Distance to the site's neighbours and change in volume per atom of point defects in crystals that contain silicon

Calculations with r2SCAN+rVV10, run in the unnamed plane-wave code, supply the distance to the site's neighbours and change in volume per atom of the 17 point defects in crystals that contain silicon in the table.

| crystal | crystal structure | defect | mean distance to neighbours (Å) | change in volume (%) |
|---|---|---|---|---|
| CdAg2SiS4 | Pmn2_1 | Sb-doped, cell of 32 atoms | 2.4867 | 2.5 |
| Pd2Si | P-62m | Cu-doped, cell of 27 atoms | 2.4308 | -0.7 |
| TiMoSi | Ima2 | 12.5% Ta | 2.9432 | 0.7 |
| Si | Ia-3 | Ga-doped, cell of 64 atoms | 2.4305 | 0.0 |
| Si4GeSn | P3m1 | Al-doped, cell of 24 atoms | 2.4432 | 0.8 |
| ZnCu2SiTe4 | I-42m | V-doped, cell of 32 atoms | 2.6085 | 0.5 |
| BaSi2 | Pnma | Mn-doped, cell of 24 atoms | 2.5627 | -0.3 |
| Y2AlSi2 | Immm | 10% Ga | 2.5520 | 0.6 |
| Si2GeSn | Pm | 25% Pb, +1.5% biaxial strain in the (010) plane | 2.6457 | 0.3 |
| Si2Ge | P-3m1 | Co-doped, −1.2% biaxial strain in the (0001) plane, cell of 54 atoms | 2.2198 | -0.1 |
| Si7C | C2/m | N-doped, cell of 32 atoms | 2.1329 | 0.8 |
| Cr3Si | Pm-3n | Ga-doped, cell of 32 atoms | 2.5286 | 0.6 |
| NiIr2RuSi8 | Cmmm | Ga-doped, cell of 24 atoms | 2.5816 | 1.5 |
| SiGe | Cm | 16.7% Bi | 2.6764 | 6.7 |
| Cu2SiS3 | Cmc2_1 | As-doped, cell of 36 atoms | 2.3086 | 1.0 |
| NiSi2 | fluorite | Bi-doped, cell of 48 atoms | 2.7259 | 5.7 |
| Ta2Si | I4/mcm | Ag-doped, cell of 24 atoms | 3.0204 | 0.0 |

We find no clear connection between the distance to the site's neighbours and the change in volume per atom among these crystals.